## Calculated band gaps for crystals that contain selenium

The band gaps below were calculated for 10 crystals that contain selenium with HSE06, using the unnamed code. Structures come from an earlier relaxation with r2SCAN. The mean atomic mass column is derived from the formula, not computed.

```
crystal         structure  mean atomic mass (u)  band gap (eV)
NbV3Se8              C2/m                  73.1          0.000
GeSn2TeSe3             Cm                  96.4          0.000
Ta3NbSe8             C2/m                 105.6          0.000
ZnPb2Te2Se         I4/mmm                 135.7          0.475
Ga2CuAgTe3Se           Cm                  96.6          0.520
Sc2GeTe2Se2          Imm2                  82.2          0.978
Al2Se3               Immm                  58.2          1.008
InCuSeS                Cc                  72.3          1.030
CsK3Na4Se4          P-43m                  54.8          2.662
MgSe          zinc blende                  51.6          3.628
```

Crystals with a higher mean atomic mass mostly have a smaller band gap. Ga2CuAgTe3Se goes against this: its mean atomic mass is higher than that of NbV3Se8 (96.6 u against 73.1 u), yet its band gap is larger (0.520 eV against 0.000 eV).